Below are 7 crystals of space group P4/mmm that contain oxygen. Their band gap and density come from r2SCAN calculations run in GPAW 26.7.0.

| crystal | band gap (eV) | density (g/cm³) |
|---|---|---|
| La2SnPbO6 | 0.00 | 7.63 |
| KRu2BiO6 | 0.00 | 7.56 |
| TaO2F | 1.99 | 6.39 |
| TaBrO2 | 1.68 | 6.20 |
| LaTiTeO2 | 0.00 | 6.16 |
| LaTiSeO2 | 0.00 | 6.04 |
| LaTiSO2 | 0.00 | 5.48 |

No crystal here has a density above that of La2SnPbO6, which is 7.63 g/cm³, and none has one below that of LaTiSO2, which is 5.48 g/cm³. Knowing the density of a crystal in this set says little about its band gap.

A similar density does not mean a similar band gap: TaBrO2 and LaTiTeO2 have densities of 6.20 g/cm³ and 6.16 g/cm³ but band gaps of 1.68 eV and 0.00 eV. The mean density is 5.89 g/cm³ for the 3 crystals that contain titanium and 6.95 g/cm³ for those that do not. The series LaTiSO2 5.48 g/cm³, LaTiSeO2 6.04 g/cm³, LaTiTeO2 6.16 g/cm³ differs in one element only, taken from successive rows of one group. The density rises throughout.